Calculated work function and surface energy of films that contain platinum

The table lists the work function and surface energy of 11 films that contain platinum, calculated with PBEsol in Quantum ESPRESSO.

```
crystal          crystal structure    film  work function (eV)  surface energy (J/m²)
La2Al6AuPt(010)                 Cm   4.3 Å                4.05                    1.4
Al4CuPt(101)                P4/mmm   6.7 Å                4.28                    1.3
Cu4Ag3Pt(11-20)                R3m   6.8 Å                4.52                    1.5
TiPtSi2(100)                Pmn2_1   4.0 Å                4.65                    1.4
ZnPt(001)                    P2_13   9.7 Å                4.96                    1.5
CoPtSeO(11-20)                 R3m   4.6 Å                5.04                    0.9
VNiPt(001)                    C2/c   8.5 Å                5.14                    2.4
CdPt3(111)              Cu3Au type   4.6 Å                5.15                    1.6
Pt2Si(10-10)                 P-62m  11.2 Å                5.21                    1.8
NiPt(10-10)                   R-3m   5.4 Å                5.24                    2.3
Cu3Pt2(10-11)                 R-3m   4.6 Å                5.26                    2.1
```

The surface energy ranges from 0.9 J/m² for CoPtSeO(11-20) to 2.4 J/m² for VNiPt(001). In general, the work function is larger where the surface energy is higher. Contrary to this tendency, the work function of Cu4Ag3Pt(11-20) (4.52 eV) is smaller than that of CoPtSeO(11-20) (5.04 eV), even though the surface energy of Cu4Ag3Pt(11-20) (1.5 J/m²) is higher than that of CoPtSeO(11-20) (0.9 J/m²). In addition, VNiPt(001) has a higher surface energy than Pt2Si(10-10) (2.4 J/m² and 1.8 J/m², respectively) but a smaller work function (5.14 eV and 5.21 eV, respectively), which constitutes a further exception.